## Crystals that contain copper: density, volume per atom and formation energy

Calculations with PET-OMAD-S in UPET 0.3.1 gave the density, volume per atom and formation energy of 16 crystals that contain copper shown in the table. The mean atomic mass listed for each crystal follows directly from its formula.

```
crystal             density (g/cm³)  volume per atom (Å³)  formation energy (eV/atom)  mean atomic mass (u)
Cu2H (C2/m)                   8.459                 8.383                       0.036                  42.7
MgCu (P4mm)                   4.704                15.506                      −0.041                  43.9
Zn2Al5Cu3 (Cm)                5.224                14.505                      −0.080                  45.6
ZrCuSi2 (P4/nmm)              5.805                15.085                      −0.621                  52.7
Cu4SeS3 (P3m1)                5.094                17.496                      −0.188                  53.7
AlCu3 (P2_1/m)                7.423                12.170                      −0.110                  54.4
Cu6AsP3 (R-3m)                5.928                15.383                       0.117                  54.9
Cu3SbS4 (I-42m)               4.828                18.943                      −0.264                  55.1
Y3CuTeSeS3 (P-6)              3.402                34.329                      −1.207                  70.3
CdCu2SiSe4 (I-4)              5.505                22.001                      −0.349                  72.9
CuMo (P4/nmm)                 9.720                13.624                       0.227                  79.7
Cu5AgSn2 (Pm)                 9.448                14.567                       0.008                  82.9
LiGa2CuTe4 (I-4)              5.364                27.876                      −0.395                  90.0
SrCuAuGe2 (I-4m2)             8.400                19.507                      −0.460                  98.7
Cu2AgAuPd2Sn2 (Pm)           11.442                16.003                      −0.200                 110.3
CuAu3Sn4 (C2/m)              10.936                21.434                      −0.173                 141.2
```

Volume per atom and formation energy tend to move in opposite directions across the table. The tendency does not hold for CuAu3Sn4 compared with ZrCuSi2. Although CuAu3Sn4 has the larger volume per atom (21.434 Å³, against 15.085 Å³ for ZrCuSi2), its formation energy of −0.173 eV/atom is higher than the −0.621 eV/atom of ZrCuSi2. The tendency also fails for Cu6AsP3 relative to AlCu3. With volume per atom values of 15.383 Å³ and 12.170 Å³, Cu6AsP3 has the larger volume per atom, whereas its formation energy of 0.117 eV/atom is higher than the value of −0.110 eV/atom for AlCu3. Among the crystals listed, volume per atom is largest for Y3CuTeSeS3 and smallest for Cu2H, with 34.329 Å³ and 8.383 Å³ respectively.